## How crystals of space group C2/m compare in mean nearest-neighbour distance and density

None of the numbers below were measured. The mean nearest-neighbour distance and density of these 11 crystals of space group C2/m were calculated with MACE-MPA-0 in MACE. The mean atomic mass is not a calculated result. It follows directly from each crystal's formula.

```
crystal     mean atomic mass (u)  mean nearest-neighbour distance (Å)  density (g/cm³)
Ta2Nb3As5                 101.52                                 2.59             9.07
BaAu2PbO4                 100.31                                 2.12             8.28
Lu4HfSe4O4                 96.79                                 2.34             8.54
Fe7Co                      56.23                                 2.48             7.89
LiCu7O4                    42.98                                 1.85             5.46
NaScSn2O6                  40.14                                 2.04             4.52
Ga3AlN4                    36.52                                 2.09             6.45
Mg3ZnS4                    33.32                                 2.58             3.17
Li2GaInO4                  32.80                                 2.07             5.28
Li2ScAsS4                  32.75                                 2.60             3.00
Ti2VCrC4                   30.84                                 2.07             5.57
```

Look down the table and a trend appears: crystals whose density is higher usually have a mean atomic mass that is higher. Ti2VCrC4 and NaScSn2O6 go against this trend. Ti2VCrC4 has the higher density (5.57 g/cm³ against 4.52 g/cm³), yet its mean atomic mass is lower, at 30.84 u against 40.14 u. NaScSn2O6 is the less dense of the two even though its atoms are heavier. The reason is that they take up more room: 14.737 Å³ per atom against 9.189 Å³ for Ti2VCrC4. Density is mean atomic mass divided by volume per atom, so the extra volume more than cancels the extra mass. The same thing happens with Ga3AlN4 and LiCu7O4. With 6.45 g/cm³, Ga3AlN4 has the higher density of the two (LiCu7O4 has 5.46 g/cm³), and still its mean atomic mass is lower, at 36.52 u against 42.98 u for LiCu7O4. Why is LiCu7O4 less dense than Ga3AlN4 when its atoms are heavier? The larger volume per atom, 13.079 Å³ against 9.396 Å³, explains it. Density is simply mean atomic mass divided by volume per atom, and here the volume wins. Of all the crystals here, Ta2Nb3As5 has the highest density (9.07 g/cm³) and Li2ScAsS4 the lowest (3.00 g/cm³). Split the table in two. The 3 crystals that contain lithium average 4.58 g/cm³ in density, the others 6.69 g/cm³.